I calculated the ionisation energy and band gap of 13 films with (11-20) faces with SCAN in GPAW, and the table below lists the results. I used structures relaxed beforehand with PBE.

| crystal | crystal structure | film | ionisation energy (eV) | band gap (eV) |
|---|---|---|---|---|
| Si3Sn(11-20) | P3m1 | 4.1 Å, H-capped | 5.707 | 2.937 |
| AlGa2AsP2(11-20) | P3m1 | 4.0 Å | 5.865 | 2.189 |
| SiGe3(11-20) | P3m1 | 6.0 Å, H-capped | 5.242 | 2.139 |
| GaAlP2(11-20) | P3m1 | 7.8 Å | 5.987 | 2.083 |
| Hg2TeSe(11-20) | P3m1 | 4.6 Å | 5.522 | 1.594 |
| Al3As2P(11-20) | P3m1 | 8.0 Å | 5.755 | 1.519 |
| AlGa2As2P(11-20) | P3m1 | 8.0 Å | 5.480 | 1.420 |
| Ga2AsP(11-20) | R3m | 8.0 Å | 5.411 | 1.411 |
| TaGaC2(11-20) | R3m | 8.6 Å | 4.413 | 0.758 |
| CaCuP(11-20) | P6_3/mmc | 6.1 Å | 4.272 | 0.695 |
| CuInS2(11-20) | P3m1 | 5.9 Å | 5.167 | 0.582 |
| AlGa2As3(11-20) | P3m1 | 6.1 Å | 5.365 | 0.528 |
| GeSn2C(11-20) | P3m1 | 7.9 Å | 4.610 | 0.416 |

I get the lowest ionisation energy for CaCuP(11-20) (4.272 eV) and the highest ionisation energy for GaAlP2(11-20) (5.987 eV). Where the band gap is larger, the ionisation energy is usually higher too. The rule is not strict.

I note Si3Sn(11-20) as an exception. Against GaAlP2(11-20), it has the larger band gap (2.937 eV against 2.083 eV), while its ionisation energy is lower (5.707 eV against 5.987 eV). I split the table: the 5 crystals that contain aluminium average 5.690 eV in ionisation energy, the remaining ones 5.043 eV.